# Computed density and volume per atom for crystals of space group C2/m

We used Quantum ESPRESSO with PBEsol to calculate the density and volume per atom of 14 crystals of space group C2/m. The table shows the values. Unlike the other columns, the mean atomic mass comes from the formula, not from the calculations.

<table>
<tr><th>crystal</th><th>density (g/cm³)</th><th>volume per atom (Å³)</th><th>mean atomic mass (u)</th></tr>
<tr><td>Na2AlCoO4</td><td>4.319</td><td>9.4</td><td>24.5</td></tr>
<tr><td>NaNiO2</td><td>4.794</td><td>9.8</td><td>28.4</td></tr>
<tr><td>ScGaO3</td><td>4.936</td><td>10.9</td><td>32.5</td></tr>
<tr><td>Mg3CoF8</td><td>3.540</td><td>11.1</td><td>23.7</td></tr>
<tr><td>ZrHfN2</td><td>10.671</td><td>11.6</td><td>74.4</td></tr>
<tr><td>Na2CaSnO4</td><td>4.370</td><td>12.8</td><td>33.6</td></tr>
<tr><td>In2O3</td><td>7.034</td><td>13.1</td><td>55.5</td></tr>
<tr><td>NiRuSi4</td><td>5.529</td><td>13.6</td><td>45.4</td></tr>
<tr><td>Mn5S8</td><td>4.659</td><td>14.6</td><td>40.9</td></tr>
<tr><td>KCuO2</td><td>3.837</td><td>14.6</td><td>33.7</td></tr>
<tr><td>Ti2SiGe</td><td>5.480</td><td>14.9</td><td>49.1</td></tr>
<tr><td>Zr2W3Si4</td><td>10.028</td><td>15.6</td><td>94.0</td></tr>
<tr><td>Si5Pb</td><td>4.243</td><td>22.7</td><td>57.9</td></tr>
<tr><td>Mg3Bi2</td><td>5.915</td><td>27.6</td><td>98.2</td></tr>
</table>

The largest volume per atom in the table is that of Mg3Bi2, 27.6 Å³. The smallest is that of Na2AlCoO4, 9.4 Å³. There is a tendency for the volume per atom to increase with the mean atomic mass. Compare ZrHfN2 and Mn5S8. The mean atomic mass is 74.4 u for ZrHfN2 and 40.9 u for Mn5S8. The volume per atom of ZrHfN2, 11.6 Å³, is nevertheless smaller than that of Mn5S8, 14.6 Å³. For the 3 crystals that contain sodium, the mean volume per atom is 10.7 Å³, against 15.5 Å³ for the rest.